### Calculated effective electron mass, minimum direct gap and lattice parameter a of crystals of space group P3m1 that contain nitrogen

The table lists effective electron mass, minimum direct gap and lattice parameter a for 6 crystals of space group P3m1 that contain nitrogen, calculated with WC in GPAW.

| crystal | electron mass (mₑ) | minimum direct gap (eV) | a (Å) |
|---|---|---|---|
| GaBN2 | 0.359 | 2.99 | 2.90 |
| YScGaN3 | 0.350 | 1.76 | 3.23 |
| InBN2 | 0.177 | 0.81 | 3.04 |
| ScInN2 | 0.203 | 1.44 | 3.53 |
| ScAlGa2N4 | 0.235 | 2.44 | 3.26 |
| AlBN2 | 0.494 | 4.97 | 2.85 |

The lattice parameter a is mostly smaller where the effective electron mass is larger. Against this tendency, the effective electron mass of ScAlGa2N4 exceeds that of InBN2 (0.235 mₑ against 0.177 mₑ), while its lattice parameter a is larger: 3.26 Å against 3.04 Å. Replacing one element by its heavier group neighbours raises the lattice parameter a each time: AlBN2 2.85 Å, GaBN2 2.90 Å, InBN2 3.04 Å.